This brief covers 9 crystals that contain lutetium. Their formation energy, density of states near the Fermi level and Fermi velocity, as listed in the table, were calculated with PBEsol in GPAW 26.7.0.

| crystal | structure | formation energy (eV/atom) | DOS within 0.2 eV of the Fermi level (states/eV per atom) | mean Fermi velocity (×10⁵ m/s) |
|---|---|---|---|---|
| LuS | NiAs type | −1.860 | 0.59 | 4.661 |
| Li2LuMg | Heusler | 0.126 | 1.13 | 3.020 |
| LuMgZn2 | Heusler | −0.296 | 0.33 | 8.517 |
| LuScGaAu | F-43m | −0.717 | 0.66 | 3.882 |
| LuYMgAl | F-43m | −0.272 | 0.58 | 3.757 |
| LuPtSn2 | P4/mmm | −0.607 | 0.46 | 6.966 |
| LaLuBiAs | R3m | −1.172 | 0.19 | 5.859 |
| LuY | R-3m | 0.041 | 1.41 | 3.322 |
| LuYZrTa | Pmm2 | 0.231 | 0.97 | 2.534 |

The table shows Fermi velocity and density of states near the Fermi level moving in opposite directions: where the Fermi velocity is higher, the density of states near the Fermi level is mostly lower. The tendency does not hold for LuY and LuYZrTa. Although LuY has a higher Fermi velocity (3.322 ×10⁵ m/s, against 2.534 ×10⁵ m/s for LuYZrTa), its density of states near the Fermi level of 1.41 states/eV per atom is higher than the 0.97 states/eV per atom of LuYZrTa. A mean density of states near the Fermi level of 0.99 states/eV per atom is found for the 3 entries that contain yttrium, as against 0.56 states/eV per atom for the others. Of all entries, the density of states near the Fermi level is highest for LuY, at 1.41 states/eV per atom, and lowest for LaLuBiAs, at 0.19 states/eV per atom.